# Table of formation energy, volume per atom and density for crystals that contain nitrogen

The table lists the formation energy, volume per atom and density of 9 crystals that contain nitrogen, calculated with PBE in VASP 6.6.1. The mean atomic mass requires no calculation of the crystal. It follows from the formula alone.

| crystal | formation energy (eV/atom) | mean atomic mass (u) | volume per atom (Å³) | density (g/cm³) |
|---|---|---|---|---|
| B4SbN3 (Cm) | -0.2860 | 26 | 11.1 | 3.86 |
| Si2GeN4 (Cc) | -0.6499 | 26 | 10.3 | 4.24 |
| YSc2GaN4 (R-3m) | -1.3243 | 38 | 11.9 | 5.32 |
| MgSnN2 (P-6m2) | -0.1906 | 43 | 13.3 | 5.34 |
| Ga8P5N3 (I4/mmm) | 0.2697 | 47 | 14.6 | 5.36 |
| Ga5AsN4 (I-4m2) | -0.2520 | 48 | 13.7 | 5.80 |
| Zr2Nb3CN4 (Immm) | -1.1760 | 53 | 11.5 | 7.67 |
| HfTiN2 (P4/nmm) | -1.7279 | 64 | 10.8 | 9.80 |
| TiVW2N2 (Imm2) | -0.6278 | 82 | 11.7 | 11.72 |

The volume per atom ranges from 10.3 Å³ for Si2GeN4 to 14.6 Å³ for Ga8P5N3. As a tendency, the volume per atom is larger in those crystals whose formation energy is higher. The tendency does not hold for B4SbN3 and YSc2GaN4. Although B4SbN3 has a higher formation energy (-0.2860 eV/atom, compared with -1.3243 eV/atom), its volume per atom is smaller: 11.1 Å³ against 11.9 Å³.